Crystals of space group P3m1 that contain nitrogen, calculated formation energy and lattice parameter a

This section collects formation energy and lattice parameter a for 10 crystals of space group P3m1 that contain nitrogen. All values are my own PBE results from the unnamed code.

```
crystal      formation energy (eV/atom)  a (Å)
ZrHfNbN3                         -1.452   3.20
Zr2Hf2NbVN6                      -1.432   3.18
HfTaNb2N4                        -1.204   3.02
Zr2NbAl3N6                       -1.193   3.04
Zr2NbW3N6                        -0.619   3.13
GaBPN                            -0.390   3.21
AlGa2AsN2                        -0.257   3.43
Ga5In3N8                         -0.161   3.35
AlInSbN                           0.032   3.94
In4SbN3                           0.199   3.51
```

- At the top end of lattice parameter a is AlInSbN with 3.94 Å. At the bottom end is HfTaNb2N4 with 3.02 Å.
- As a rule, a larger lattice parameter a goes with a higher formation energy in this table, with some exceptions.
- The tendency does not hold for ZrHfNbN3 and Zr2NbAl3N6. Although ZrHfNbN3 has the larger lattice parameter a, 3.20 Å compared with 3.04 Å, its formation energy of -1.452 eV/atom is lower than the -1.193 eV/atom of Zr2NbAl3N6.